For 15 crystals of space group I4/mmm that contain fluorine we calculated the minimum direct gaps with HSE06@PBE in GPAW 26.7.0, and the table collects those values. We took the structures as relaxed with PBEsol and then ran the calculations on them. The mean atomic mass isn't something we calculated. It follows directly from the formula.

| crystal | minimum direct gap (eV) | mean atomic mass (u) |
|---|---|---|
| CsBrF | 3.86 | 77.3 |
| K2MgF4 | 9.05 | 25.5 |
| Ag5Cl4F | 2.67 | 70.0 |
| Na3Cl2F | 6.36 | 26.5 |
| Li3Cl2F | 7.74 | 18.5 |
| K2ZnF4 | 8.04 | 31.4 |
| Mg3Br4F2 | 4.53 | 47.8 |
| Ag3Cl2F | 3.81 | 68.9 |
| Cd3Br4F2 | 2.99 | 77.2 |
| K2MgH2F2 | 6.05 | 20.4 |
| K2CaF4 | 8.21 | 27.8 |
| Cs2MgH2F2 | 4.96 | 47.2 |
| Na2MgF4 | 8.29 | 20.9 |
| SrCa2F6 | 9.41 | 31.3 |
| Rb2MgF4 | 8.83 | 38.7 |

Among these crystals, SrCa2F6 has the largest minimum direct gap, 9.41 eV, while Ag5Cl4F has the smallest, 2.67 eV. There's a tendency here in the other direction. Where the minimum direct gap is larger, the mean atomic mass is usually lower. Not every crystal fits, though. SrCa2F6 has a minimum direct gap of 9.41 eV against 7.74 eV for Li3Cl2F, but its mean atomic mass, at 31.3 u, is higher than the 18.5 u of Li3Cl2F. The 3 crystals that contain bromine have a mean minimum direct gap of 3.79 eV, and the rest have one of 6.95 eV.